# Summary of basal-plane product of resistivity and mean free path, formation energy and c-axis Drude plasma energy for crystals that contain silver

The table below lists the basal-plane product of resistivity and mean free path, formation energy and c-axis Drude plasma energy of 11 crystals that contain silver, as calculated with r2SCAN in the unnamed code.

| crystal | structure | basal-plane product of resistivity and mean free path (×10⁻¹⁶ Ω m²) | formation energy (eV/atom) | c-axis Drude plasma energy (eV) |
|---|---|---|---|---|
| TiAgIrRu | P3m1 | 6.69 | 0.0999 | 3.30 |
| Zr2Ag | I4/mmm | 17.51 | -0.1076 | 4.13 |
| AlCu2Ag | P-6m2 | 7.84 | 0.2225 | 7.70 |
| Zn2CuAg | P4/mmm | 7.83 | -0.0642 | 8.67 |
| La2CuAg | P4/mmm | 11.34 | -0.1898 | 4.21 |
| InAg2Ge | P4/mmm | 8.76 | 0.1554 | 7.37 |
| Cu2AgSb | P-6m2 | 8.80 | 0.1913 | 7.51 |
| In2Ag2SnSb | P-4m2 | 13.01 | 0.0348 | 6.34 |
| Cu2AgPt | I4/mmm | 12.31 | -0.0608 | 7.22 |
| SrAgO2 | P4/mmm | 14.49 | -1.6660 | 0.69 |
| TaNbAg2 | P4/mmm | 5.59 | 0.3517 | 5.17 |

In general, crystals with a higher formation energy have a smaller basal-plane product of resistivity and mean free path, although the relation is not strict. The tendency is not followed by Cu2AgSb and Zn2CuAg. Here Cu2AgSb has the higher formation energy, 0.1913 eV/atom compared with -0.0642 eV/atom, while its basal-plane product of resistivity and mean free path of 8.80 ×10⁻¹⁶ Ω m² is larger than the value of 7.83 ×10⁻¹⁶ Ω m² for Zn2CuAg. At 0.3517 eV/atom, the formation energy of TaNbAg2 is the highest in this set. That of SrAgO2, at -1.6660 eV/atom, is the lowest.